**Volume per atom, net spin moment per atom and density across crystals of space group P-4m2**

The table below collects the volume per atom, net spin moment per atom and density for 10 crystals of space group P-4m2, computed with PBEsol in VASP 6.6.1. The mean atomic mass column isn't a calculated result, since it simply follows from the formula.

| crystal | mean atomic mass (u) | volume per atom (Å³) | net moment per atom (μB) | density (g/cm³) |
|---|---|---|---|---|
| Ti2MnAl2FeCu2 | 48 | 12.665 | 0.024 | 6.4 |
| Mg3Co8Pd | 54 | 12.530 | 0.996 | 7.2 |
| HfVS4 | 60 | 17.901 | 0.169 | 5.5 |
| MnFeNi3Cu3 | 60 | 11.198 | 1.058 | 8.9 |
| FeCo2Ni4Pd | 64 | 11.057 | 1.105 | 9.7 |
| FeCo3Ni3Pd | 64 | 11.046 | 1.220 | 9.7 |
| Li2FeTe2 | 65 | 24.441 | 0.787 | 4.4 |
| Gd2O3 | 72 | 15.923 | 2.800 | 7.6 |
| Mn2NiCuBiSb | 94 | 17.935 | 1.438 | 8.7 |
| La2MnSb4 | 117 | 27.624 | 0.000 | 7.0 |

As a rough rule in this table, a higher density goes along with a larger net spin moment per atom, with some exceptions. Not every pair fits. With 9.7 g/cm³, FeCo2Ni4Pd has a higher density than Gd2O3 (7.6 g/cm³), and still its net spin moment per atom of 1.105 μB is smaller than that of Gd2O3, 2.800 μB. If we look down the net spin moment per atom column, Gd2O3 has the largest net spin moment per atom, 2.800 μB, while La2MnSb4 has the smallest net spin moment per atom, 0.000 μB.